## Data on maximum atomic spin moment and maximum gap near the Fermi level for point defects in crystals that contain nitrogen

Using Quantum ESPRESSO with WC, we calculated the maximum atomic spin moment and maximum gap near the Fermi level of 6 point defects in crystals that contain nitrogen, and the results are collected in the table. Before the calculations, each structure was relaxed with PBEsol.

```
crystal     crystal structure                                                               defect  max. spin moment of an atom (μB)  max. gap near the Fermi level (eV)
Si2N2O                 Cmc2_1                                                              16.7% P                              0.32                                 3.2
BN                     Cmc2_1  Si-doped, +1% biaxial strain in the (11-20) plane, cell of 32 atoms                              0.11                                 2.8
La2Si3N4O3            P-42_1m                                                              16.7% B                              0.12                                 2.4
YInN2                    R-3m                                          Y vacancy, cell of 27 atoms                              0.28                                 1.5
SiGe5N8                   I-4                           Ge vacancy (site 1 of 2), cell of 27 atoms                              0.47                                 1.2
LiH2N                     I-4                                            S-doped, cell of 32 atoms                              0.25                                 0.9
```

At 3.2 eV, the maximum gap near the Fermi level of Si2N2O with 16.7% P is the largest listed. S-doped LiH2N sits at the other end with 0.9 eV. No clear relation between maximum atomic spin moment and maximum gap near the Fermi level appears in this table.